We calculated the effective hole mass and minimum direct gap of 11 crystals of space group P3m1 with GLLB-SC, using GPAW. The table shows the results. All structures used here had first been relaxed with r2SCAN.

| crystal | hole mass (mₑ) | minimum direct gap (eV) |
|---|---|---|
| MgZnTeSe | 0.451 | 1.197 |
| MgCdSnS3 | 0.620 | 1.942 |
| MgPbTeSe | 0.542 | 2.782 |
| ZnBeTe2 | 0.331 | 2.832 |
| Si7GeC8 | 0.648 | 4.479 |
| Mg2Cd4Se3S3 | 0.502 | 2.184 |
| Si5Sn | 0.207 | 0.819 |
| ZnCdSe2 | 0.311 | 1.513 |
| Zn2CdSe3 | 0.353 | 1.651 |
| MgGeSnS3 | 0.264 | 0.904 |
| Ga2InP3 | 0.245 | 1.812 |

The effective hole mass of Si7GeC8, 0.648 mₑ, is the largest value in the table, and that of Si5Sn, 0.207 mₑ, is the smallest. Crystals with a larger minimum direct gap mostly have a larger effective hole mass as well. Compared with MgCdSnS3, ZnBeTe2 has a larger minimum direct gap (2.832 eV against 1.942 eV) but a smaller effective hole mass (0.331 mₑ against 0.620 mₑ), which runs against the trend. Another exception is found for Ga2InP3. With 1.812 eV, its minimum direct gap is larger than the 1.197 eV of MgZnTeSe, but its effective hole mass (0.245 mₑ) is smaller than that of MgZnTeSe (0.451 mₑ).